For 10 point defects in crystals that contain selenium, the maximum gap near the Fermi level and defect formation energy were calculated with r2SCAN+D3(BJ) in GPAW. The results follow.

| crystal | crystal structure | defect | max. gap near the Fermi level (eV) | defect formation energy (eV) |
|---|---|---|---|---|
| ZrSeS | P3m1 | S-on-Se antisite, cell of 27 atoms | 0.99 | −0.45 |
| Sn4Se7S | Pm | S-on-Se antisite (site 2 of 7), cell of 24 atoms | 1.01 | −0.22 |
| HfSeS | P2_1/m | Se-on-S antisite, cell of 24 atoms | 0.98 | 0.52 |
| Ga7InTe3Se5 | P3m1 | Te vacancy (site 3 of 3), cell of 47 atoms | 0.64 | 0.72 |
| InSe | R3m | Se vacancy (site 2 of 2), cell of 27 atoms | 0.85 | 1.30 |
| Sb2Te2Se | Cm | Te vacancy (site 1 of 4), cell of 29 atoms | 0.45 | 1.41 |
| Sb4Te5Se | C2/m | Sb vacancy (next to 1 Se and 5 Te), cell of 29 atoms | 0.35 | 1.61 |
| Bi3SbTe4Se2 | R3m | Se vacancy (site 2 of 2), cell of 29 atoms | 0.31 | 1.93 |
| In2SeS | P-3m1 | In vacancy (next to 1 In and 3 Se), cell of 31 atoms | 0.32 | 3.19 |
| Sn4SeS7 | Cm | Sn vacancy (site 1 of 4), cell of 23 atoms | 0.96 | 3.78 |

The defect formation energy and the maximum gap near the Fermi level broadly move in opposite directions across the table. Compare the Sn vacancy in Sn4SeS7 and the Te vacancy in Sb2Te2Se. The defect formation energy is higher for the Sn vacancy in Sn4SeS7 (3.78 eV) than for the Te vacancy in Sb2Te2Se (1.41 eV), while the maximum gap near the Fermi level is larger for the Sn vacancy in Sn4SeS7 (0.96 eV) than for the Te vacancy in Sb2Te2Se (0.45 eV). At the two ends of the range in defect formation energy stand the Sn vacancy in Sn4SeS7, with 3.78 eV, and the S-on-Se antisite in ZrSeS, with −0.45 eV. The defects are neutral. Their energies refer to atoms exchanged with the pure elements.